Elastic constant C33, elastic constant C13 and elastic constant C44 of crystals of space group R-3m

Here we compare 6 crystals of space group R-3m by their elastic constant C33, elastic constant C13 and elastic constant C44. All values come from calculations with r2SCAN+D3(BJ)-ATM in the unnamed code.

```
crystal   C33 (GPa)  C13 (GPa)  C44 (GPa)
Ge3Sn3N8      467.2       96.6        128
LiAlO2        281.0       31.8         74
CdCl2          20.7       10.4          6
GaS            33.5        9.4         10
ZnCl2          23.8        7.9          5
MgCl2          22.6        7.1          5
```

Crystals that contain chlorine, 3 in this table, reach a mean elastic constant C44 of 5 GPa, while the others average 71 GPa. The elastic constant C44 and the elastic constant C13 tend to rise together: a higher elastic constant C44 usually comes with a higher elastic constant C13. GaS runs against this tendency: its elastic constant C44 is higher than that of CdCl2 (10 GPa against 6 GPa), yet its elastic constant C13 is lower (9.4 GPa against 10.4 GPa).